**Calculated density, volume per atom and band gap of crystals of space group R-3**

The table lists the density, volume per atom and band gap of 14 crystals of space group R-3, calculated with PBEsol in VASP 6.6.1.

| crystal | density (g/cm³) | volume per atom (Å³) | band gap (eV) |
|---|---|---|---|
| NiPt3As8 | 9.9 | 17.31 | 0.0 |
| Lu6AlGaO12 | 8.9 | 12.52 | 3.9 |
| ZnPbO3 | 8.7 | 12.31 | 0.0 |
| Rh3Te8 | 8.4 | 23.80 | 0.0 |
| AgBiO3 | 8.4 | 14.41 | 0.0 |
| MgTiBi2O6 | 8.0 | 12.22 | 2.5 |
| La2MgMnO6 | 6.6 | 11.45 | 1.7 |
| Cu3BiS3 | 6.6 | 17.95 | 0.6 |
| VAgO3 | 5.9 | 11.58 | 1.3 |
| TiHgB2O6 | 5.9 | 10.39 | 2.1 |
| BaV2Ni2O8 | 5.1 | 12.24 | 1.0 |
| ZrZnBr6 | 4.8 | 27.23 | 1.8 |
| LiNbBr6 | 4.4 | 27.10 | 1.2 |
| Li8CrO6 | 2.8 | 7.96 | 0.0 |

The values showed no evident connection between density and volume per atom. Density is the mean atomic mass divided by the volume per atom. With mass in u and volume in Å³, multiplying by 1.6605 gives g/cm³. Of all entries, the density was highest for NiPt3As8 (9.9 g/cm³) and lowest for Li8CrO6 (2.8 g/cm³).